Screening crystals that contain barium by transverse speed of sound, minimum optical phonon frequency, longitudinal speed of sound and Poisson's ratio

This screening covered 15 crystals that contain barium. Their transverse speed of sound, minimum optical phonon frequency, longitudinal speed of sound and Poisson's ratio were computed with SevenNet-0 in SevenNet 0.13.0 and are collected in the table.

| crystal | structure | transverse speed of sound (km/s) | min. optical phonon at Γ (cm⁻¹) | longitudinal speed of sound (km/s) | Poisson's ratio |
|---|---|---|---|---|---|
| BaZrAl2O6 | P4/mmm | 4.06 | -244.2 | 7.52 | 0.295 |
| CsBaH3 | cubic perovskite | 1.69 | -201.3 | 2.77 | 0.207 |
| BaSrHf2O6 | Fm-3m | 3.56 | -104.6 | 6.18 | 0.252 |
| BaHf2PbO6 | P4/mmm | 3.10 | -85.8 | 5.57 | 0.276 |
| BaSrPb2O6 | Cmmm | 2.56 | -74.3 | 4.68 | 0.287 |
| Cs2BaV4O12 | P4/mmm | 2.00 | 19.1 | 4.07 | 0.342 |
| Ba2TeO5 | C2/c | 2.25 | 35.6 | 4.45 | 0.327 |
| K2BaGeO4 | I-4 | 1.76 | 55.6 | 3.98 | 0.378 |
| Ba3Ru2O7 | I4/mmm | 2.40 | 60.6 | 4.73 | 0.326 |
| BaCaSn2O6 | Amm2 | 3.43 | 61.8 | 6.11 | 0.270 |
| Ba3Al2SnO8 | Cm | 2.84 | 63.4 | 4.69 | 0.209 |
| BaSrRu2O6 | Amm2 | 2.88 | 78.8 | 5.62 | 0.322 |
| Ba2RuSnO6 | P4/mmm | 3.15 | 81.9 | 5.76 | 0.285 |
| Ba2LiRuO6 | Fm-3m | 2.59 | 107.6 | 4.87 | 0.301 |
| Ba2TiTaO6 | Fm-3m | 3.31 | 108.0 | 5.99 | 0.279 |

Crystals with a higher longitudinal speed of sound tend to have a higher transverse speed of sound as well, though not without exceptions. Compare Ba3Ru2O7 and BaSrPb2O6. The longitudinal speed of sound of Ba3Ru2O7 (4.73 km/s) is higher than that of BaSrPb2O6 (4.68 km/s), but the transverse speed of sound of Ba3Ru2O7 (2.40 km/s) is lower than that of BaSrPb2O6 (2.56 km/s). BaZrAl2O6 has the highest longitudinal speed of sound in the set, at 7.52 km/s, while the lowest longitudinal speed of sound belongs to CsBaH3, at 2.77 km/s.

The phonon frequencies below include negative numbers. These are the usual way of writing imaginary frequencies, and their presence means that this form of the structure is not stable.